# Calculated mean nearest-neighbour distance, formation energy and density of crystals that contain titanium

This table gives mean nearest-neighbour distance, formation energy and density for 13 crystals that contain titanium. The values are not measured. They were calculated with PET-MAD-S 1.6, using UPET 0.3.1.

```
crystal             mean nearest-neighbour distance (Å)  formation energy (eV/atom)  density (g/cm³)
ZrTiN (Cmmm)                                     2.1512                     -1.4278              6.0
Ti3Ta2NbC6 (P3m1)                                2.1945                     -0.9139              8.7
TiWCN (R3m)                                      2.1266                     -0.7699             10.6
Ti3Ga (P6_3/mmc)                                 2.7894                     -0.3747              5.5
Ti3W4 (Fmmm)                                     2.7277                     -0.0420             12.8
TiW4 (C2/m)                                      2.7250                     -0.1011             16.3
TiTaAlC (P6_3mc)                                 2.3083                     -0.7528              8.0
HfTiNbN3 (I4mm)                                  2.1453                     -1.7001              9.3
Ti3Mo3Si4 (Amm2)                                 2.4741                     -0.6494              6.2
Ti3NbSi2Ge2 (Pmmm)                               2.6104                     -0.4335              5.9
Ti3Cu (Pm-3n)                                    2.5593                     -0.0224              5.6
TiAl2Ag (P4/mmm)                                 2.8139                     -0.2579              5.4
Zr2TiN3 (C2/m)                                   2.2105                     -1.9361              6.7
```

Among these crystals, the mean nearest-neighbour distance ranges from 2.1266 Å for TiWCN to 2.8139 Å for TiAl2Ag. The table shows a tendency for the mean nearest-neighbour distance to increase with the formation energy. Some crystals do not fit this tendency. Compare TiWCN and Zr2TiN3. TiWCN has the higher formation energy, -0.7699 eV/atom against -1.9361 eV/atom. Its mean nearest-neighbour distance, however, is smaller: 2.1266 Å against 2.2105 Å.

Calculations of this kind do not show whether all of these crystals can be made. Some of them exist only on paper.